For 11 crystals that contain silicon, the elastic constant C11, bulk modulus and elastic constant C13 were calculated with MACE-MPA-0 using MACE 0.3.16. The results are given in the table. Mean atomic masses were computed from the formula of each crystal and are not results of the calculations.

```
crystal     structure  C11 (GPa)  bulk modulus (GPa)  C13 (GPa)  mean atomic mass (u)
SrTaRu2Si2       P4mm        169               71.65       58.9                    88
SiSn            P-6m2         85               57.41       33.1                    73
NiIrSi4          R-3m        203              169.40      147.8                    61
Ni6Si2Ge        P-62m        315              193.20      154.6                    53
MgSiAs2          R-3m        130               73.87       47.6                    51
Si2PbN4         I-42d        207              141.46      122.6                    46
Si20Sn3C         P3m1        131               74.44       42.0                    39
Co2Ni3Si10       R-3m        272              178.78      125.5                    38
YTaSi2O8        I-4m2        353              194.33      122.8                    38
ZrZn2SiO6          R3        371              186.47      121.0                    35
Si20SnC3         P3m1        123               80.09       51.4                    30
```

YTaSi2O8 has the highest bulk modulus of all entries, 194.33 GPa, while SiSn has the lowest bulk modulus, 57.41 GPa. A higher bulk modulus is mostly accompanied by a higher elastic constant C11 in this table.

Although the bulk modulus of Si20SnC3 (80.09 GPa) is higher than that of SrTaRu2Si2 (71.65 GPa), the elastic constant C11 of Si20SnC3 (123 GPa) is lower than that of SrTaRu2Si2 (169 GPa). The mean bulk modulus is 70.65 GPa over the 3 entries that contain tin and 151.15 GPa over all other entries.